### Band gaps for a set of crystals of space group Amm2

Below are band gaps for 11 crystals of space group Amm2. These are calculated values, obtained with TPSS in VASP 6.6.1. Before these calculations, all structures had been relaxed with PBE. Mean atomic masses are given from the formula and are not calculation results.

```
crystal        band gap (eV)  mean atomic mass (u)
Pt3Ge3BC               0.000                   103
HfPbO3                 2.670                    87
CoNiCu4Sn2             0.000                    76
ScNb2AlPb4O12          2.368                    64
Ba3ZrHfSnO9            3.682                    63
PbTiO3                 2.190                    61
Ba3ZrNbSnO9            0.000                    57
SrTi2PbO6              2.314                    49
Sr2ZrSnO6              2.514                    48
Zn2Be                  0.000                    47
SrTi2SnO6              1.859                    40
```

For these crystals, the band gap and the mean atomic mass appear unrelated. The mean band gap is 2.200 eV for crystals that contain oxygen, of which there are 8. For the rest it is 0.000 eV.